Table of density and mean nearest-neighbour distance for crystals of two elements

This section reports the density and mean nearest-neighbour distance of 16 crystals of two elements. The values were calculated with UPET 0.3.1, using PET-MAD-S 1.6. Mean atomic masses were derived from the formulas and are not outputs of the calculations.

```json
[
  {"crystal": "Al2O3 (R3m)", "mean atomic mass (u)": 20, "density (g/cm³)": 3.738, "mean nearest-neighbour distance (Å)": 1.866},
  {"crystal": "Si3C2 (Imm2)", "mean atomic mass (u)": 22, "density (g/cm³)": 2.918, "mean nearest-neighbour distance (Å)": 1.956},
  {"crystal": "Si2C (Imm2)", "mean atomic mass (u)": 23, "density (g/cm³)": 2.954, "mean nearest-neighbour distance (Å)": 1.977},
  {"crystal": "CoGe (P2_13)", "mean atomic mass (u)": 66, "density (g/cm³)": 9.163, "mean nearest-neighbour distance (Å)": 2.347},
  {"crystal": "Ga2Se3 (Cc)", "mean atomic mass (u)": 75, "density (g/cm³)": 4.958, "mean nearest-neighbour distance (Å)": 2.387},
  {"crystal": "Si9Ge7 (P3m1)", "mean atomic mass (u)": 48, "density (g/cm³)": 3.711, "mean nearest-neighbour distance (Å)": 2.391},
  {"crystal": "GaNi (CsCl type)", "mean atomic mass (u)": 64, "density (g/cm³)": 8.940, "mean nearest-neighbour distance (Å)": 2.493},
  {"crystal": "SiSn (R3m)", "mean atomic mass (u)": 73, "density (g/cm³)": 4.499, "mean nearest-neighbour distance (Å)": 2.559},
  {"crystal": "NbCu2 (P6_422)", "mean atomic mass (u)": 73, "density (g/cm³)": 8.616, "mean nearest-neighbour distance (Å)": 2.574},
  {"crystal": "TaV (Cmme)", "mean atomic mass (u)": 116, "density (g/cm³)": 12.086, "mean nearest-neighbour distance (Å)": 2.593},
  {"crystal": "Cu5Sn (R32)", "mean atomic mass (u)": 73, "density (g/cm³)": 9.150, "mean nearest-neighbour distance (Å)": 2.602},
  {"crystal": "ZrP (P6_3/mmc)", "mean atomic mass (u)": 61, "density (g/cm³)": 5.439, "mean nearest-neighbour distance (Å)": 2.620},
  {"crystal": "Mg3Sb2 (P-3m1)", "mean atomic mass (u)": 63, "density (g/cm³)": 4.026, "mean nearest-neighbour distance (Å)": 2.881},
  {"crystal": "SrAg5 (P6/mmm)", "mean atomic mass (u)": 104, "density (g/cm³)": 8.035, "mean nearest-neighbour distance (Å)": 2.909},
  {"crystal": "HfTi (WC type)", "mean atomic mass (u)": 113, "density (g/cm³)": 9.331, "mean nearest-neighbour distance (Å)": 3.018},
  {"crystal": "InTe (P6_3/mmc)", "mean atomic mass (u)": 121, "density (g/cm³)": 5.525, "mean nearest-neighbour distance (Å)": 3.024}
]
```

The densities range from 2.918 g/cm³ for Si3C2 to 12.086 g/cm³ for TaV. In general, the density is higher where the mean atomic mass is higher. A counterexample is Ga2Se3, whose mean atomic mass (75 u) is higher than that of GaNi (64 u) but whose density (4.958 g/cm³) is lower than the value for GaNi (8.940 g/cm³). Ga2Se3 is less dense than GaNi despite its heavier atoms. This follows from the larger volume per atom of Ga2Se3, 25.2 Å³ against 11.9 Å³. A comparison of GaNi and Mg3Sb2 shows that a similar mean atomic mass (64 u, 63 u) does not imply a similar density (8.940 g/cm³, 4.026 g/cm³).